# Gap between filled and empty levels and defect formation energy of point defects in crystals that contain tellurium

The following table reports the gap between filled and empty levels and defect formation energy of 9 point defects in crystals that contain tellurium. All values were computed at the PBEsol level with GPAW 26.7.0.

```
crystal       crystal structure                                                                  defect  gap between filled and empty levels (eV)  defect formation energy (eV)
SnPbTeS                     R3m                                     Sn-on-Pb antisite, cell of 28 atoms                                      0.25                          0.17
Sc2Sb2Te3Se3                  –                Te-on-Sb antisite (6-fold site), sheet, cell of 20 atoms                                      0.00                          0.68
Sn2TeS3                    R-3m                                            Te vacancy, cell of 23 atoms                                      0.12                          0.69
Pb2TeSe                    C2/m                    Pb vacancy (next to 2 Se and 4 Te), cell of 23 atoms                                      0.00                          1.84
Cd3Hg3Te4Se2                 Cm                    Te vacancy (next to 3 Cd and 1 Hg), cell of 23 atoms                                      0.22                          1.88
BiSb3Te3Se3                   –             Se vacancy (next to 2 Bi and 4 Sb), sheet, cell of 19 atoms                                      0.29                          1.90
Zn7HgTe2S6                 P3m1                              Zn vacancy (site 1 of 7), cell of 47 atoms                                      0.00                          1.91
CdTe                      I-4m2  Te vacancy, +0.75% biaxial strain in the (001) plane, cell of 31 atoms                                      1.09                          2.63
Cd3Te2Se                     Pm                              Cd vacancy (site 6 of 6), cell of 23 atoms                                      0.00                          2.64
```

For the 3 crystals that contain cadmium, the mean gap between filled and empty levels amounts to 0.44 eV. The remaining crystals average 0.11 eV. We find no systematic dependence of the defect formation energy on the gap between filled and empty levels among these crystals.